The following values of the longitudinal speed of sound, elastic constant C12 and transverse speed of sound refer to 20 crystals that contain oxygen and were obtained from SevenNet-0 calculations performed with SevenNet 0.13.0. The column giving the mean atomic mass follows from the formula and therefore carries no computational uncertainty.

| crystal | longitudinal speed of sound (km/s) | mean atomic mass (u) | C12 (GPa) | transverse speed of sound (km/s) |
|---|---|---|---|---|
| LiTaO2 (P6_3/mmc) | 5.0 | 55 | 172 | 2.5 |
| MnSiO3 (R-3) | 7.8 | 26 | 163 | 3.9 |
| Ca2IrSnO6 (P4/mmm) | 6.0 | 49 | 146 | 2.9 |
| TiMnO3 (R-3) | 6.9 | 30 | 132 | 3.3 |
| Cd2GeSnO6 (R3) | 5.3 | 51 | 130 | 2.5 |
| Sc2O3 (R-3) | 8.0 | 28 | 115 | 4.5 |
| MnNiO3 (R-3) | 6.5 | 32 | 114 | 3.4 |
| Bi2O3 (P-3m1) | 3.8 | 93 | 106 | 1.5 |
| YbYAl2O6 (P-3m1) | 6.1 | 41 | 105 | 3.0 |
| La2TiPbO6 (R-3) | 4.6 | 63 | 105 | 2.3 |
| MnCoO3 (R-3) | 6.0 | 32 | 104 | 3.0 |
| Ba2ZrTaO6 (P4/mmm) | 6.0 | 64 | 89 | 3.2 |
| Ba3Zr2NbO9 (P4/mmm) | 6.5 | 55 | 87 | 3.6 |
| Ba2ScTaO6 (P4/mmm) | 6.1 | 60 | 86 | 3.5 |
| Mg2Zn3Cd2O7 (R3m) | 5.5 | 42 | 80 | 2.5 |
| Na8HfO6 (R-3) | 5.0 | 31 | 58 | 2.7 |
| MgZnO2 (P-4m2) | 6.6 | 30 | 57 | 3.2 |
| Li7HfO6 (R3) | 5.9 | 23 | 48 | 3.3 |
| Sr6SnPbO2 (Fm-3m) | 3.7 | 88 | 32 | 2.0 |
| KBa4Sb3O (I4/mcm) | 2.6 | 108 | 9 | 1.4 |

The longitudinal speed of sound and the transverse speed of sound tend to increase together: where the longitudinal speed of sound is higher, the transverse speed of sound is mostly higher too. An exception is YbYAl2O6 compared with Li7HfO6: its longitudinal speed of sound is higher, 6.1 km/s against 5.9 km/s, yet its transverse speed of sound, 3.0 km/s, is lower than the 3.3 km/s of Li7HfO6.

The same departure is seen for MgZnO2 relative to Ba2ScTaO6: with 6.6 km/s against 6.1 km/s, MgZnO2 has the higher longitudinal speed of sound, and yet its transverse speed of sound (3.2 km/s) is lower than that of Ba2ScTaO6 (3.5 km/s). At the upper end of the transverse speed of sound values stands Sc2O3, with 4.5 km/s. At the lower end stands KBa4Sb3O, with 1.4 km/s.